# Elastic constant C13, elastic constant C12 and mean nearest-neighbour distance across a set of crystals of three elements

We calculated the elastic constant C13, elastic constant C12 and mean nearest-neighbour distance of 12 crystals of three elements with SevenNet-0+D3(BJ), running the calculations in SevenNet. The table gathers the results.

| crystal | C13 (GPa) | C12 (GPa) | mean nearest-neighbour distance (Å) |
|---|---|---|---|
| NbCuO3 (R-3c) | 166 | 209.3 | 1.9850 |
| Sc4Zr3O12 (R-3) | 128 | 155.7 | 2.0705 |
| LuScO3 (R-3c) | 74 | 203.2 | 2.0204 |
| LiInO2 (P4_12_12) | 53 | 61.0 | 1.9725 |
| YAlO3 (P3m1) | 50 | 151.7 | 1.9894 |
| MgCdTe2 (R3m) | 30 | 33.1 | 2.7815 |
| CaWS4 (I4_1/a) | 28 | 34.8 | 2.3254 |
| K2NiO2 (I4/mmm) | 19 | 16.5 | 2.1126 |
| In2TeSe (P-3m1) | 15 | 23.8 | 2.7588 |
| CdPO3 (R3) | 12 | 26.0 | 1.6998 |
| Zn2PI (R3m) | 11 | 36.2 | 2.4149 |
| RbKS (P4/nmm) | 10 | 12.0 | 3.1664 |

There is a tendency here, though not a strict law. A higher elastic constant C13 generally goes with a higher elastic constant C12. The trend breaks for K2NiO2 and Zn2PI: K2NiO2 has a higher elastic constant C13 (19 GPa, against 11 GPa for Zn2PI), but the elastic constant C12 of K2NiO2 is lower, at 16.5 GPa against 36.2 GPa.